Computed densities of states near the Fermi level for crystals of space group Pmm2 that contain nitrogen

This table holds densities of states near the Fermi level for 7 crystals of space group Pmm2 that contain nitrogen. The calculations used r2SCAN+rVV10 as implemented in VASP 6.6.1. All crystal structures had been relaxed with PBE before these calculations. Unlike the other columns, the mean atomic mass follows directly from the formula.

| crystal | DOS within 0.2 eV of the Fermi level (states/eV per atom) | mean atomic mass (u) |
|---|---|---|
| AlGaAsN | 0.1 | 46.41 |
| HfTi2NbN4 | 0.4 | 52.89 |
| GaInAsN | 0.2 | 68.37 |
| CrWSiN | 0.5 | 69.48 |
| TaNbN2 | 0.0 | 75.47 |
| WMoSiN | 0.4 | 80.47 |
| TaWSiN | 0.3 | 101.72 |

The highest density of states near the Fermi level is found for CrWSiN (0.5 states/eV per atom), the lowest density of states near the Fermi level for TaNbN2 (0.0 states/eV per atom). Sorted by mean atomic mass, the crystals show no clear pattern in density of states near the Fermi level.